The distance to the site's neighbours and change in volume per atom of 18 phosphorus-doped crystals are collected here. Each value is the result of a calculation with rVV10 in the unnamed code.

```
crystal,crystal structure,defect,mean distance to neighbours (Å),change in volume (%)
W2N3,P6_3/mmc,"P-doped, cell of 40 atoms",2.488,2.2
TaSe2,R3m,"P-doped, cell of 24 atoms",2.472,-0.6
TaNbPdSe6,Cm,"P-doped, cell of 45 atoms",2.544,-0.1
SnSe2,CdI2 type,"P-doped, cell of 27 atoms",2.638,-1.8
SnSb4Se7,P-3m1,"P-doped, cell of 48 atoms",2.914,-1.1
In2SeS,R3m,"P-doped, cell of 32 atoms",2.553,-0.1
C,P6_3/mmc,"P-doped, cell of 48 atoms",1.693,3.8
HgO,Pnma,"P-doped, cell of 32 atoms",2.380,2.8
GeBiTe3,P-31m,"P-doped, cell of 30 atoms",2.351,-2.0
As2Te3,P-1,"P-doped, cell of 50 atoms",2.635,-0.3
WMo3Te7Se,P3m1,"P-doped, cell of 48 atoms",2.418,-0.8
WMoTe4,P-6m2,"P-doped, cell of 24 atoms",2.421,-1.5
Hf2TiTaSe8,C2/m,"P-doped, cell of 36 atoms",2.507,-0.2
Mo4Te3Se4S,Pm,"P-doped, cell of 24 atoms",2.421,-2.1
Sb2Te2Se,R-3m,"P-doped, cell of 35 atoms",2.668,-1.4
YSiTe3,P-31m,"P-doped, cell of 30 atoms",2.209,-2.5
SrBi2O4,C2/m,"P-doped, cell of 28 atoms",2.557,9.2
Zr2Hf3SeS9,Cm,"P-doped, cell of 30 atoms",2.577,-0.8
```

No clear trend links the distances to the site's neighbours to the changes in volume per atom in these data. Splitting the table helps here. The 10 crystals that contain selenium have a mean distance to the site's neighbours of 2.571 Å, the others one of 2.342 Å. Among these crystals, P-doped SnSb4Se7 has the largest distance to the site's neighbours (2.914 Å) and P-doped C the smallest distance to the site's neighbours (1.693 Å).